**A comparison of volume per atom and maximum zone-centre phonon frequency without LO shift across crystals of space group I4/m**

The table below lists the volume per atom and maximum zone-centre phonon frequency without LO shift of 9 crystals of space group I4/m, all calculated with SevenNet-0 in SevenNet.

```
crystal    volume per atom (Å³)  max. phonon at Γ, no LO shift (cm⁻¹)
Cd4HgO5                   13.95                                341.70
CoRePb2O6                 12.99                                665.60
Nb5CN4                    11.15                                674.14
RuSnPb2O6                 13.36                                687.70
Ca2CoReO6                 11.98                                717.33
Ca2ZrSnO6                 13.30                                773.98
HfCd2PbO6                 13.67                                783.29
Lu2AlFeO6                 10.57                                787.87
Sr2HfTiO6                 13.07                                792.99
```

The volume per atom is largest for Cd4HgO5, at 13.95 Å³, and smallest for Lu2AlFeO6, at 10.57 Å³. The volume per atom and the maximum zone-centre phonon frequency without LO shift do not appear to be related in any obvious way here. Taking the 3 crystals that contain lead on their own gives a mean volume per atom of 13.34 Å³, while the rest of the table averages 12.34 Å³.